Density of states near the Fermi level and maximum atomic spin moment for a set of point defects in crystals that contain manganese

Data: density of states near the Fermi level and maximum atomic spin moment of 8 point defects in crystals that contain manganese, each value calculated in VASP with AM05. The geometries come from an earlier relaxation with r2SCAN.

```
crystal     crystal structure                            defect  DOS within 0.4 eV of the Fermi level (states/eV per atom)  max. spin moment of an atom (μB)
Mn2ZnO6                 P-31m       O vacancy, cell of 26 atoms                                                        0.4                               2.4
MnNiSb           half-Heusler      Sb vacancy, cell of 23 atoms                                                        0.4                               3.7
MnPt5P                 P4/mmm  N interstitial, cell of 29 atoms                                                        0.4                               3.9
MnCo2Si               Heusler        Sb-doped, cell of 32 atoms                                                        0.4                               3.0
MnAlGe                 P4/nmm        In-doped, cell of 24 atoms                                                        0.5                               2.1
MnCo2Sn               Heusler        Bi-doped, cell of 32 atoms                                                        0.5                               3.2
Mn3Al10              P6_3/mmc        Re-doped, cell of 26 atoms                                                        0.5                               1.2
MnFeNi3Pd3               Pmmm                          16.7% Li                                                        0.7                               3.7
```

The maximum atomic spin moment ranges from 1.2 μB for Re-doped Mn3Al10 to 3.9 μB for the N interstitial in MnPt5P. Sorting by the maximum atomic spin moment does not give any clear pattern in the density of states near the Fermi level.